This table presents the mean nearest-neighbour distance, density of states near the Fermi level, surface energy and work function of 11 films that contain tungsten. The values were computed with PBE using GPAW.

```
crystal         crystal structure    film  mean nearest-neighbour distance (Å)  DOS within 0.2 eV of the Fermi level (states/eV per atom)  surface energy (J/m²)  work function (eV)
TiW5(010)                    Cmmm  13.5 Å                                2.705                                                       0.65                  3.153                 4.8
NbW2Si6(001)                 C2/m  18.1 Å                                2.584                                                       0.38                  2.508                 4.2
TaW(010)                     Cmmm  13.9 Å                                2.762                                                       0.86                  2.737                 4.8
WMoSi2Ge2(110)               C2/m  12.2 Å                                2.604                                                       0.48                  1.757                 4.9
V2WGe6(001)                  C222  19.9 Å                                2.564                                                       0.72                  1.318                 4.4
IrW(001)                     Pmma  19.4 Å                                2.724                                                       0.76                  2.475                 5.1
NbW(010)                     Cmme   6.9 Å                                2.752                                                       1.00                  2.777                 4.7
TiWO4(010)                   Cmmm  13.9 Å                                1.959                                                       0.68                  0.688                 4.8
Ta2WMoSi8(010)               Cmm2  12.0 Å                                2.563                                                       0.46                  2.092                 4.3
WSiC2(11-20)                 P3m1   4.7 Å                                1.876                                                       0.43                  1.968                 4.4
WSiGe(100)                   I4mm   4.9 Å                                2.526                                                       0.48                  2.071                 4.8
```

As a rule, those crystals whose mean nearest-neighbour distance is larger also have a density of states near the Fermi level that is higher. An exception is NbW2Si6(001) compared with TiWO4(010). Its mean nearest-neighbour distance is larger: 2.584 Å versus 1.959 Å. Its density of states near the Fermi level is lower: 0.38 states/eV per atom versus 0.68 states/eV per atom. The density of states near the Fermi level ranges from 0.38 states/eV per atom for NbW2Si6(001) to 1.00 states/eV per atom for NbW(010). A similar mean nearest-neighbour distance does not imply a similar density of states near the Fermi level: NbW2Si6(001) and V2WGe6(001) have mean nearest-neighbour distances of 2.584 Å and 2.564 Å but densities of states near the Fermi level of 0.38 states/eV per atom and 0.72 states/eV per atom.